Here we compare 17 crystals of space group P4/mmm in terms of their elastic constant C13 and elastic constant C12. The values were computed with MACE-MPA-0, using MACE 0.3.16.

```
crystal    C13 (GPa)  C12 (GPa)
Ga2TeS            31       43.5
AlInNi2          135       66.6
CaMgHf2P4         36       26.9
Sr2NbGaO6         89       87.0
GdPtSn2           66       71.0
Mn6Zn2BN          81       70.8
NbAl5Ni4         148      135.0
V2CoAu           135      210.1
V5Mo3            164      148.8
Sr2ZrOsO6         98      110.4
ZrVSiC            29      159.8
VWN2             154      441.7
MnZn4Ni3         122       63.0
Ca2GaAuO4         17      158.0
Mg2ZrSnO6         88      163.3
Mg2NiAu           77       27.7
NbCr3N4           70      218.4
```

The elastic constant C12 spans a range from 26.9 GPa for CaMgHf2P4 to 441.7 GPa for VWN2. No clear connection between the elastic constant C13 and the elastic constant C12 emerges from these data. A useful split is between the 4 crystals that contain vanadium and the others. The mean elastic constant C12 is 240.1 GPa for the former and 95.5 GPa for the latter.